Crystals that contain tantalum, calculated band gaps

We calculated the band gaps of 6 crystals that contain tantalum with QSGW, using VASP. The results are collected in the table. Structure relaxation had been done in advance, with HSE06. The mean atomic mass in the table was taken from the formula, not calculated.

| crystal | structure | band gap (eV) | mean atomic mass (u) |
|---|---|---|---|
| NaLiTa2O6 | R3 | 6.3 | 48.78 |
| Ba2ScTaO6 | Fm-3m | 5.9 | 59.66 |
| NaTaO3 | R3c | 5.4 | 50.39 |
| BaCaScTaO6 | F-43m | 6.1 | 49.93 |
| Ca2ScTaO6 | Fm-3m | 6.3 | 40.21 |
| LiTaO3 | R3c | 6.7 | 47.18 |

At the top of the range for band gap was LiTaO3 with 6.7 eV. At the bottom was NaTaO3 with 5.4 eV. Crystals with a higher mean atomic mass mostly had a smaller band gap, though not in every case. The trend did not hold for Ba2ScTaO6 and NaTaO3: Ba2ScTaO6 had the higher mean atomic mass (59.66 u, against 50.39 u for NaTaO3), but its band gap, 5.9 eV, was larger than that of NaTaO3, 5.4 eV.